Below you'll find band gaps for 9 crystals that contain silicon. These are calculated values. I used VASP with HSE06. All crystal structures come from an earlier relaxation with PBE. The mean atomic mass follows from the formula alone. The calculations don't give it.

```
crystal           mean atomic mass (u)  band gap (eV)
ZrSiN2O (Cc)                     32.66          4.640
Si3SnS8 (C2)                     38.29          3.346
SiSn3S8 (C2)                     53.39          3.156
TiSiSnO6 (P1)                    32.30          5.181
SiGeO4 (Pmma)                    27.45          5.805
Si3SnO8 (C2)                     27.58          5.270
SiGe2Sn (P3m1)                   73.01          0.000
CrSi2 (P6_222)                   36.06          1.402
HfSiTe4 (Cmc2_1)                119.50          1.002
```

Of all these crystals, SiGeO4 has the largest band gap and SiGe2Sn the smallest. The values are 5.805 eV and 0.000 eV. Crystals with a larger band gap mostly have a lower mean atomic mass. It's a tendency, not a rule.

CrSi2 and Si3SnS8 are a counterexample. With 3.346 eV against 1.402 eV, Si3SnS8 has the larger band gap. But its mean atomic mass is higher: 38.29 u, against 36.06 u for CrSi2. Group the crystals by whether they contain oxygen. The 4 that do have a mean band gap of 5.224 eV. The others come to 1.781 eV.